Computed maximum gap near the Fermi level, change in volume per atom and substitution energy across point defects in crystals that contain aluminium

This table contains 11 point defects in crystals that contain aluminium and their maximum gap near the Fermi level, change in volume per atom and substitution energy, each calculated with r2SCAN in VASP.

```
crystal      crystal structure                      defect  max. gap near the Fermi level (eV)  change in volume (%)  substitution energy (eV)
GaAl3N4                     Cm  Cd-doped, cell of 32 atoms                                2.99                   2.4                      4.29
AlInCu2O4                 R-3m  Zn-doped, cell of 32 atoms                                1.01                   2.2                      4.16
AlAgS2                   I-42d  Pb-doped, cell of 32 atoms                                1.43                   3.4                      3.24
Al4PN3                      Pm   C-doped, cell of 32 atoms                                0.85                   0.4                      3.08
AlIn2As3                 I-4m2  Si-doped, cell of 30 atoms                                0.78                   0.1                      2.11
Al2GaSb3                  P3m1  Hg-doped, cell of 24 atoms                                0.53                   1.0                      1.18
AlGeP                     P3m1  Sn-doped, cell of 24 atoms                                0.68                   2.1                      0.60
Al3In2As3P2                R3m   S-doped, cell of 30 atoms                                0.80                   0.0                      0.53
GaAlAs2                     Cm   S-doped, cell of 32 atoms                                1.44                   0.0                      0.53
Al2GaInSb4                Amm2  Cd-doped, cell of 32 atoms                                0.66                   0.8                      0.52
Al3In2AsP4                 R3m  Mg-doped, cell of 40 atoms                                1.63                  -0.4                      0.31
```

At 2.99 eV, the maximum gap near the Fermi level of Cd-doped GaAl3N4 is the largest in the set. That of Hg-doped Al2GaSb3, 0.53 eV, is the smallest. In these data, the substitution energy gives no clear indication of the maximum gap near the Fermi level. The defects considered are neutral. Their energies are given relative to the pure elements as the source and sink of atoms.